Crystals that contain magnesium compared by minimum direct gap, elastic constant C12 and elastic constant C11

We take 6 crystals that contain magnesium and compare their minimum direct gap, elastic constant C12 and elastic constant C11, calculated with optB88-vdW using SIESTA.

```
crystal               minimum direct gap (eV)  C12 (GPa)  C11 (GPa)
K2MgI4 (I4/mmm)                         2.779          9         37
MgCl2 (R-3m)                            5.453         17         69
Mg3Se2S (I-4m2)                         2.832         28         79
Mg2Ge (antifluorite)                    1.029         21        111
Mg2Si (antifluorite)                    1.896         26        122
Mg4Se3S (Pm-3m)                         2.064         32        126
```

The highest elastic constant C12 belongs to Mg4Se3S, at 32 GPa, and the lowest elastic constant C12 to K2MgI4, at 9 GPa. On the whole, the crystals with a higher elastic constant C11 are also the ones with a higher elastic constant C12. Compare Mg2Ge and Mg3Se2S. The elastic constant C11 of Mg2Ge is higher (111 GPa against 79 GPa), but its elastic constant C12 is lower (21 GPa against 28 GPa).